The table lists the surface energy, electron affinity and minimum direct gap of 12 films with (100) faces, calculated with LDA in CP2K 2026.2.

```json
[
  {"crystal": "CaSO4(100)", "crystal structure": "Cmcm", "film": "10.5 Å", "surface energy (J/m²)": 0.42, "electron affinity (eV)": 2.05, "minimum direct gap (eV)": 5.8},
  {"crystal": "TiSiO4(100)", "crystal structure": "Cmmm", "film": "6.3 Å", "surface energy (J/m²)": 0.86, "electron affinity (eV)": 4.94, "minimum direct gap (eV)": 3.5},
  {"crystal": "VAlO4(100)", "crystal structure": "I-4m2", "film": "3.7 Å", "surface energy (J/m²)": 0.59, "electron affinity (eV)": 5.17, "minimum direct gap (eV)": 3.0},
  {"crystal": "BSbO4(100)", "crystal structure": "I-4", "film": "7.2 Å", "surface energy (J/m²)": 1.20, "electron affinity (eV)": 4.04, "minimum direct gap (eV)": 2.7},
  {"crystal": "ZrO2(100)", "crystal structure": "P4_2/nmc", "film": "5.4 Å", "surface energy (J/m²)": 2.04, "electron affinity (eV)": 2.46, "minimum direct gap (eV)": 2.5},
  {"crystal": "HgSO4(100)", "crystal structure": "Pmn2_1", "film": "13.1 Å", "surface energy (J/m²)": 0.48, "electron affinity (eV)": 6.33, "minimum direct gap (eV)": 1.9},
  {"crystal": "ZnCd4Se2S3(100)", "crystal structure": "Imm2", "film": "8.2 Å", "surface energy (J/m²)": 0.47, "electron affinity (eV)": 4.36, "minimum direct gap (eV)": 1.6},
  {"crystal": "Zn5TeS4(100)", "crystal structure": "I-4m2", "film": "7.7 Å", "surface energy (J/m²)": 0.55, "electron affinity (eV)": 3.63, "minimum direct gap (eV)": 1.5},
  {"crystal": "Si2Ge2SnC(100)", "crystal structure": "Imm2", "film": "3.8 Å", "surface energy (J/m²)": 1.04, "electron affinity (eV)": 4.20, "minimum direct gap (eV)": 1.2},
  {"crystal": "Al2InSbAs2(100)", "crystal structure": "Imm2", "film": "10.5 Å", "surface energy (J/m²)": 0.71, "electron affinity (eV)": 4.46, "minimum direct gap (eV)": 0.9},
  {"crystal": "B3AsN2(100)", "crystal structure": "Imm2", "film": "4.3 Å", "surface energy (J/m²)": 1.40, "electron affinity (eV)": 5.71, "minimum direct gap (eV)": 0.5},
  {"crystal": "ScBSe3(100)", "crystal structure": "I-4m2", "film": "3.6 Å", "surface energy (J/m²)": 0.58, "electron affinity (eV)": 4.77, "minimum direct gap (eV)": 0.4}
]
```

ZrO2(100) has the highest surface energy in the table, 2.04 J/m². The lowest value, 0.42 J/m², belongs to CaSO4(100). For these crystals, the minimum direct gap and the surface energy appear unrelated. Among the crystals, the 4 that contain sulfur average 0.48 J/m² in surface energy, against 1.05 J/m² for the remainder.